Table of maximum gap near the Fermi level and distance to the site's neighbours for point defects in crystals that contain sulfur

For 11 point defects in crystals that contain sulfur, the maximum gap near the Fermi level and distance to the site's neighbours were calculated with r2SCAN+rVV10 using VASP 6.6.1, and the results are given below.

```
crystal    crystal structure                      defect  max. gap near the Fermi level (eV)  mean distance to neighbours (Å)
PtSn2Se5S                 Cm                      20% As                                0.21                             2.64
Mo4Te5S3                  Cm   I-doped, cell of 24 atoms                                0.37                             2.80
Ge4Se3S                   Pm                    12.5% Ga                                0.41                             2.50
Ge4TeSe2S                 Pm   I-doped, cell of 32 atoms                                0.43                             3.03
ZnPbS2                   R3m   F-doped, cell of 28 atoms                                1.14                             2.22
GeS                     Pnma   I-doped, cell of 32 atoms                                1.16                             2.95
Ge2SeS                Pmn2_1                      25% Cl                                0.50                             2.81
HfS2               CdI2 type  Au-doped, cell of 27 atoms                                0.40                             2.53
SnS2               CdI2 type  Re-doped, cell of 27 atoms                                0.62                             2.43
GeBiSbS4                 R3m  Sn-doped, cell of 28 atoms                                0.39                             2.83
ZrHfS4                 P-3m1  As-doped, cell of 24 atoms                                0.54                             2.70
```

Of all entries, I-doped Ge4TeSe2S has the largest distance to the site's neighbours (3.03 Å) and F-doped ZnPbS2 the smallest (2.22 Å). No clear connection between the maximum gap near the Fermi level and the distance to the site's neighbours appears in these data. F-doped ZnPbS2 and I-doped GeS show that a similar maximum gap near the Fermi level need not mean a similar distance to the site's neighbours. The maximum gaps near the Fermi level are 1.14 eV and 1.16 eV, the distances to the site's neighbours 2.22 Å and 2.95 Å. The mean distance to the site's neighbours is 2.82 Å for the 5 crystals that contain germanium and 2.55 Å for the others.